# Calculated minimum direct gap and formation energy of crystals of two elements

The minimum direct gap and formation energy of 8 crystals of two elements are listed below. They were computed with GPAW, using LDA.

```json
[
  {"crystal": "Na3P", "structure": "P6_3/mmc", "minimum direct gap (eV)": 0.511, "formation energy (eV/atom)": -0.376},
  {"crystal": "Si2Ge", "structure": "P3m1", "minimum direct gap (eV)": 1.011, "formation energy (eV/atom)": 0.025},
  {"crystal": "GeS2", "structure": "CdI2 type", "minimum direct gap (eV)": 1.117, "formation energy (eV/atom)": -0.373},
  {"crystal": "MoS2", "structure": "R3m", "minimum direct gap (eV)": 1.825, "formation energy (eV/atom)": -1.106},
  {"crystal": "Li3N", "structure": "ReO3 type", "minimum direct gap (eV)": 1.867, "formation energy (eV/atom)": -0.501},
  {"crystal": "HfO2", "structure": "P2_1/c", "minimum direct gap (eV)": 4.007, "formation energy (eV/atom)": -3.905},
  {"crystal": "AlN", "structure": "NiAs type", "minimum direct gap (eV)": 5.447, "formation energy (eV/atom)": -1.428},
  {"crystal": "CO2", "structure": "P6_422", "minimum direct gap (eV)": 6.396, "formation energy (eV/atom)": -0.968}
]
```

The table shows an inverse link. A larger minimum direct gap mostly comes with a lower formation energy. The tendency fails for CO2 and HfO2. Of the two, CO2 has the larger minimum direct gap, with 6.396 eV against 4.007 eV. But the formation energy of CO2 is higher: −0.968 eV/atom against −3.905 eV/atom. The formation energy of Si2Ge is 0.025 eV/atom, the highest in the table. The formation energy of HfO2 is −3.905 eV/atom, the lowest.